# Table of elastic constant C13 and Poisson's ratio, crystals of three elements

The table gives elastic constant C13 and Poisson's ratio of 8 crystals of three elements. These are calculated values, obtained with EAM in LAMMPS 22 Jul 2025.

```json
[
  {"crystal": "FeCo2Ni3", "structure": "P4mm", "C13 (GPa)": 146.4, "Poisson's ratio": 0.32},
  {"crystal": "Ti3Cu7Mo3", "structure": "R3m", "C13 (GPa)": 87.2, "Poisson's ratio": 0.32},
  {"crystal": "Co2Ni2Ag", "structure": "R-3m", "C13 (GPa)": 93.4, "Poisson's ratio": 0.33},
  {"crystal": "Co5Ni4Pt", "structure": "P3m1", "C13 (GPa)": 113.8, "Poisson's ratio": 0.34},
  {"crystal": "Al3NiAg", "structure": "R3m", "C13 (GPa)": 68.8, "Poisson's ratio": 0.34},
  {"crystal": "Fe2CoNi", "structure": "R-3m", "C13 (GPa)": 76.8, "Poisson's ratio": 0.36},
  {"crystal": "CoPdPt", "structure": "I4mm", "C13 (GPa)": 208.9, "Poisson's ratio": 0.37},
  {"crystal": "AlCu2Ag2", "structure": "R3m", "C13 (GPa)": 78.9, "Poisson's ratio": 0.37}
]
```

The elastic constant C13 does not follow the Poisson's ratio in any clear way in this set.